## Crystals of two elements, calculated maximum zone-centre phonon frequency without LO shift and volume per atom

For 9 crystals of two elements, the maximum zone-centre phonon frequency without LO shift and volume per atom were calculated at the SevenNet-0 level in SevenNet 0.13.0. The results are tabulated below. No calculation was needed for the mean atomic mass, which followed from the formula.

<table>
<tr><th>crystal</th><th>structure</th><th>max. phonon at Γ, no LO shift (cm⁻¹)</th><th>volume per atom (Å³)</th><th>mean atomic mass (u)</th></tr>
<tr><td>Al6C5</td><td>C2/m</td><td>756</td><td>11.13</td><td>20</td></tr>
<tr><td>Fe4B3</td><td>C2/c</td><td>752</td><td>8.64</td><td>37</td></tr>
<tr><td>AlNi</td><td>R-3m</td><td>349</td><td>12.50</td><td>43</td></tr>
<tr><td>Si3Sb4</td><td>P6_3</td><td>347</td><td>32.65</td><td>82</td></tr>
<tr><td>Ag3Ru7</td><td>P-6m2</td><td>250</td><td>15.14</td><td>103</td></tr>
<tr><td>Co4Ni</td><td>Immm</td><td>247</td><td>10.87</td><td>59</td></tr>
<tr><td>NbN</td><td>zinc blende</td><td>216</td><td>13.74</td><td>53</td></tr>
<tr><td>TaIr3</td><td>Cu3Au type</td><td>107</td><td>15.16</td><td>189</td></tr>
<tr><td>TaRu</td><td>CsCl type</td><td>46</td><td>16.09</td><td>141</td></tr>
</table>

A higher maximum zone-centre phonon frequency without LO shift mostly went together with a lower mean atomic mass. The trend did not hold for Si3Sb4 compared with NbN. Although Si3Sb4 had the higher maximum zone-centre phonon frequency without LO shift (347 cm⁻¹ versus 216 cm⁻¹), its mean atomic mass (82 u) was higher than that of NbN (53 u). The upper end of the maximum zone-centre phonon frequency without LO shift range was 756 cm⁻¹, for Al6C5. The lower end was 46 cm⁻¹, for TaRu.